Below are 12 crystals of space group R3m. Their volume per atom and Fermi velocity come from r2SCAN calculations carried out in VASP 6.6.1.

<table>
<tr><th>crystal</th><th>volume per atom (Å³)</th><th>mean Fermi velocity (×10⁵ m/s)</th></tr>
<tr><td>HfVCN</td><td>10.40</td><td>4.09</td></tr>
<tr><td>NbVBC</td><td>10.65</td><td>3.84</td></tr>
<tr><td>ZrMoCN</td><td>11.34</td><td>5.01</td></tr>
<tr><td>WGeC2</td><td>12.55</td><td>4.23</td></tr>
<tr><td>NbVSiC</td><td>12.87</td><td>3.48</td></tr>
<tr><td>TiAl2Co</td><td>14.59</td><td>2.38</td></tr>
<tr><td>AgAuSn</td><td>20.67</td><td>9.43</td></tr>
<tr><td>CuSbS2</td><td>21.80</td><td>4.65</td></tr>
<tr><td>CdCuSe2</td><td>24.19</td><td>4.04</td></tr>
<tr><td>CuSbSe2</td><td>25.78</td><td>4.14</td></tr>
<tr><td>CuSbTe2</td><td>31.65</td><td>4.10</td></tr>
<tr><td>InAuTe2</td><td>34.01</td><td>4.13</td></tr>
</table>

Knowing the volume per atom of a crystal in this table says little about its Fermi velocity. Along CuSbS2 4.65 ×10⁵ m/s, CuSbSe2 4.14 ×10⁵ m/s, CuSbTe2 4.10 ×10⁵ m/s, where one element is replaced by the next in its group, the Fermi velocity drops step by step. The highest Fermi velocity belongs to AgAuSn, at 9.43 ×10⁵ m/s. The lowest belongs to TiAl2Co, at 2.38 ×10⁵ m/s.